**Minimum direct gap, ionisation energy and electron affinity of films with (100) faces that contain oxygen**

The following table gives the minimum direct gap, ionisation energy and electron affinity of 9 films with (100) faces that contain oxygen, as calculated with PBE+D3(BJ) in VASP 6.6.1. Structural relaxation had been carried out separately, with PBEsol, prior to these calculations.

```json
[
  {"crystal": "GeO2(100)", "crystal structure": "rutile", "film": "6.6 Å", "minimum direct gap (eV)": 2.5, "ionisation energy (eV)": 8.46, "electron affinity (eV)": 6.0},
  {"crystal": "SiGeN2O(100)", "crystal structure": "P2_1", "film": "9.6 Å", "minimum direct gap (eV)": 2.9, "ionisation energy (eV)": 6.77, "electron affinity (eV)": 3.9},
  {"crystal": "SiGeO4(100)", "crystal structure": "Pmn2_1", "film": "8.4 Å", "minimum direct gap (eV)": 1.1, "ionisation energy (eV)": 6.86, "electron affinity (eV)": 5.7},
  {"crystal": "MgGe3SnO8(100)", "crystal structure": "–", "film": "10 Å, Sn at the surface", "minimum direct gap (eV)": 3.5, "ionisation energy (eV)": 6.06, "electron affinity (eV)": 2.7},
  {"crystal": "AlPO4(100)", "crystal structure": "I-4", "film": "10.1 Å", "minimum direct gap (eV)": 3.9, "ionisation energy (eV)": 8.40, "electron affinity (eV)": 4.5},
  {"crystal": "SiO2(100)", "crystal structure": "P4_12_12", "film": "7.5 Å", "minimum direct gap (eV)": 5.7, "ionisation energy (eV)": 8.02, "electron affinity (eV)": 2.3},
  {"crystal": "BeO(100)", "crystal structure": "P4_2/mnm", "film": "11.5 Å", "minimum direct gap (eV)": 5.8, "ionisation energy (eV)": 6.93, "electron affinity (eV)": 1.1},
  {"crystal": "AlInO3(100)", "crystal structure": "C2/m", "film": "18.9 Å", "minimum direct gap (eV)": 2.7, "ionisation energy (eV)": 6.61, "electron affinity (eV)": 4.0},
  {"crystal": "Mg2Ge3O8(100)", "crystal structure": "–", "film": "10 Å, Mg at the surface", "minimum direct gap (eV)": 3.4, "ionisation energy (eV)": 5.49, "electron affinity (eV)": 2.3}
]
```

Among these crystals, BeO(100) had the smallest electron affinity (1.1 eV) and GeO2(100) the largest (6.0 eV). In most cases, a larger minimum direct gap was accompanied by a smaller electron affinity. A comparison of AlPO4(100) and SiGeN2O(100) gave a contrary result: AlPO4(100) had a larger minimum direct gap (3.9 eV, against 2.9 eV for SiGeN2O(100)), but its electron affinity was larger (4.5 eV, against 3.9 eV).